We computed the shear modulus, elastic constant C13, elastic constant C11 and density of 7 crystals that contain vanadium with SevenNet-0 in SevenNet. The values are listed below. The calculations do not establish that every crystal listed can be made, and some of them exist only on paper.

| crystal | structure | shear modulus (GPa) | C13 (GPa) | C11 (GPa) | density (g/cm³) |
|---|---|---|---|---|---|
| VFeC | P3m1 | 57.3 | 160.77 | 293.2 | 6.4 |
| Cs2BaV4O12 | P4/mmm | 13.4 | 25.36 | 64.6 | 3.4 |
| TiVMoN3 | P3m1 | 65.7 | 298.16 | 454.1 | 6.8 |
| BaCaV2O6 | P4/mmm | 48.4 | 132.29 | 171.3 | 5.1 |
| TaVC | P3m1 | 78.0 | 138.97 | 322.0 | 10.5 |
| TiVCr2C2 | P4mm | 67.8 | 224.68 | 424.2 | 5.9 |
| ZrNbV2N4 | P4/mmm | 54.1 | 212.41 | 403.8 | 6.8 |

At the two ends of the range in density are TaVC, with 10.5 g/cm³, and Cs2BaV4O12, with 3.4 g/cm³. Looking down the table, one sees that the shear modulus mostly follows the density: crystals with a higher density usually have a higher shear modulus. ZrNbV2N4 is an exception to this trend: its density is higher than that of TiVCr2C2 (6.8 g/cm³ against 5.9 g/cm³), yet its shear modulus is lower (54.1 GPa against 67.8 GPa).